## Crystals that contain cobalt and their calculated formation energy, density of states near the Fermi level and volume per atom

We take 9 crystals that contain cobalt and compare their formation energy, density of states near the Fermi level and volume per atom, calculated with PBEsol using GPAW. Mean atomic mass is read off the composition, so it is not a result of the runs.

```
crystal     structure  formation energy (eV/atom)  mean atomic mass (u)  DOS within 0.2 eV of the Fermi level (states/eV per atom)  volume per atom (Å³)
CoPt5Si2Ge       Amm2                       -0.52                 129.2                                                        0.5                  14.2
Al4CoPt        P4/mmm                       -0.51                  60.3                                                        0.5                  16.1
TiCoNiSi6        P3m1                       -0.47                  37.1                                                        0.3                  13.9
CoNiSiGe           Pm                       -0.46                  54.6                                                        0.4                  12.3
CoNiIrMo         Pmmm                       -0.09                 101.4                                                        1.1                  12.4
Co2WSi        Heusler                       -0.09                  82.4                                                        1.4                  11.9
CoRuWMo          Pmmm                        0.03                 109.9                                                        0.8                  13.6
CoCu             R-3m                        0.14                  61.2                                                        1.0                  10.9
Co2Cu2Ag         C2/m                        0.27                  70.6                                                        0.9                  12.2
```

On the whole, the crystals with a higher formation energy are the ones with a smaller volume per atom. CoRuWMo breaks this: its formation energy is higher than that of CoNiSiGe, 0.03 eV/atom against -0.46 eV/atom, yet its volume per atom is larger, 13.6 Å³ against 12.3 Å³. The volume per atom spans from CoCu, at 10.9 Å³, to Al4CoPt, at 16.1 Å³.